This table holds the density, volume per atom and band gap of 9 crystals that contain nitrogen, calculated with B1WC in VASP.

| crystal | structure | density (g/cm³) | volume per atom (Å³) | band gap (eV) |
|---|---|---|---|---|
| HfZnN2 | P3m1 | 9.592 | 11.77 | 3.40 |
| MgHfN2 | R-3m | 8.748 | 10.95 | 2.29 |
| InN | zinc blende | 7.025 | 15.22 | 0.56 |
| ZrZnN2 | P3m1 | 6.368 | 12.04 | 3.25 |
| TiZnN2 | P3m1 | 5.663 | 10.36 | 2.16 |
| ScInN2 | P-4m2 | 5.310 | 14.68 | 2.38 |
| MgZrN2 | R-3m | 5.305 | 11.23 | 2.15 |
| MgTiN2 | R-3m | 4.352 | 9.56 | 1.39 |
| ScN | zinc blende | 3.449 | 14.19 | 3.62 |

InN has the largest volume per atom in the table, 15.22 Å³, and MgTiN2 has the smallest volume per atom, 9.56 Å³. There is no clear tendency linking band gap and volume per atom among these entries. Among the entries, 3 crystals contain magnesium. Their mean volume per atom is 10.58 Å³, while the others average 13.04 Å³. Down one group, with everything else fixed, the volume per atom goes up at some steps and down at others: MgTiN2 9.56 Å³, MgZrN2 11.23 Å³, MgHfN2 10.95 Å³.